We ran rVV10 calculations in the unnamed code for 7 single layers that contain sulfur. The table shows the resulting electron affinity, effective hole mass and mean nearest-neighbour distance.

| crystal | electron affinity (eV) | hole mass (mₑ) | mean nearest-neighbour distance (Å) |
|---|---|---|---|
| In2SiS3 | 3.0 | 1.70 | 2.3970 |
| ZrHf2Se4S2 | 5.1 | 0.21 | 2.6286 |
| SnS2 | 5.5 | 0.49 | 2.6189 |
| Pt2Sn3S10 | 5.0 | 0.61 | 2.5082 |
| Ge2SeS | 3.4 | 0.40 | 2.4994 |
| GeS | 3.4 | 0.38 | 2.4447 |
| InS | 5.0 | 3.83 | 2.5659 |

The largest electron affinity is found for SnS2 (5.5 eV), the smallest electron affinity for In2SiS3 (3.0 eV). In most cases, the crystal with the larger mean nearest-neighbour distance also has the larger electron affinity. Compare ZrHf2Se4S2 and SnS2. ZrHf2Se4S2 has a larger mean nearest-neighbour distance (2.6286 Å, against 2.6189 Å for SnS2), but a smaller electron affinity (5.1 eV, against 5.5 eV).